Below are mean nearest-neighbour distance and formation energy for 18 crystals that contain silver, as obtained from calculations with r2SCAN in VASP 6.6.1.

| crystal | structure | mean nearest-neighbour distance (Å) | formation energy (eV/atom) |
|---|---|---|---|
| CsAg2Br2Cl | Ama2 | 2.815 | -1.1052 |
| CaAgP | P-62m | 2.758 | -0.8686 |
| Ag3AsO4 | R3c | 1.915 | -0.7727 |
| Ag2SnPbO4 | P-6m2 | 2.170 | -0.7644 |
| K4Ag2AsP | Amm2 | 2.917 | -0.4742 |
| InAgO | Cmme | 2.151 | -0.3818 |
| KTlAg6Se4 | Cm | 2.749 | -0.3695 |
| InAg2BSe4 | I-4 | 2.292 | -0.3260 |
| Ag6SbPS6 | R3 | 2.355 | -0.1935 |
| Y3Mg3Ag2Hg | Amm2 | 2.918 | -0.1837 |
| Ag5PS4 | Cmc2_1 | 2.358 | -0.1546 |
| CuAg2AsS4 | Aem2 | 2.287 | -0.1108 |
| Ag2Te | Cmce | 2.890 | -0.0537 |
| InAg6Sn | P4/mmm | 2.945 | 0.0058 |
| Ag2Pt3 | C2/m | 2.777 | 0.0227 |
| Ni2Cu3Ag4Sn3 | P3m1 | 2.649 | 0.1500 |
| CuAg2Sn | P3m1 | 2.740 | 0.2239 |
| LiAgPbN2 | P-4m2 | 2.257 | 0.5505 |

The mean nearest-neighbour distance ranges from 1.915 Å for Ag3AsO4 to 2.945 Å for InAg6Sn. Formation energy and mean nearest-neighbour distance show no consistent connection in these data.